Below are the density of states near the Fermi level and Fermi velocity of 9 crystals that contain tungsten. We calculated them with HSE06, using VASP. The structures were relaxed beforehand with r2SCAN. Mean atomic mass comes from the chemical formula alone. No calculation was needed for it.

| crystal | structure | DOS within 0.2 eV of the Fermi level (states/eV per atom) | mean Fermi velocity (×10⁵ m/s) | mean atomic mass (u) |
|---|---|---|---|---|
| VWB2 | Amm2 | 0.3 | 6.41 | 64.1 |
| TaNbW2 | Pmmm | 0.6 | 7.71 | 160.4 |
| TaWSiC | R3m | 0.6 | 5.10 | 101.2 |
| TiWSiC | R3m | 0.6 | 4.71 | 68.0 |
| NbW | Fd-3m | 0.6 | 7.96 | 138.4 |
| TaW | Fd-3m | 0.6 | 7.96 | 182.4 |
| WMo | Cmmm | 0.4 | 9.88 | 139.9 |
| VW | Fd-3m | 0.7 | 6.76 | 117.4 |
| NbW | Cmmm | 0.6 | 7.77 | 138.4 |

- WMo has the highest Fermi velocity in the table, at 9.88 ×10⁵ m/s. TiWSiC has the lowest Fermi velocity, at 4.71 ×10⁵ m/s.
- On the whole, a crystal with a higher mean atomic mass also has a higher Fermi velocity. This is a tendency, not a law.
- TaNbW2 and NbW (Fd-3m) break the pattern. With 160.4 u against 138.4 u, TaNbW2 has the higher mean atomic mass. Its Fermi velocity of 7.71 ×10⁵ m/s is lower than the 7.96 ×10⁵ m/s of NbW (Fd-3m).